# Mean nearest-neighbour distance and band gap for a set of crystals of three elements

The table lists the mean nearest-neighbour distance and band gap of 11 crystals of three elements, calculated with rVV10 in Quantum ESPRESSO 7.5. The calculations do not provide the mean atomic mass. It is obtained from the formula of each crystal.

```
crystal     structure  mean nearest-neighbour distance (Å)  mean atomic mass (u)  band gap (eV)
In2ICl           Amm2                                 3.05                  98.0           1.08
SiGe2C          P-6m2                                 2.16                  46.3           0.00
Ga2InN3          Fmm2                                 1.91                  49.4           0.00
GePbSe2        Pmc2_1                                 2.67                 109.4           0.64
CuAg2Sn       Heusler                                 2.87                  99.5           0.00
AlInP2          P-4m2                                 2.47                  50.9           1.31
ZrBrN            Pmmn                                 2.37                  61.7           1.82
Ta2MoN3           P-6                                 2.09                  83.3           0.00
ZrPtSi   half-Heusler                                 2.67                 104.8           1.30
BeCdSe2         P-4m2                                 2.39                  69.8           1.21
Ag2PdSn       Heusler                                 2.90                 110.2           0.00
```

The mean nearest-neighbour distance is largest for In2ICl and smallest for Ga2InN3. Crystals with a larger mean nearest-neighbour distance tend to have a higher mean atomic mass as well. In2ICl and GePbSe2 run against this tendency. In2ICl has the larger mean nearest-neighbour distance of the two (3.05 Å against 2.67 Å), yet its mean atomic mass is lower (98.0 u against 109.4 u).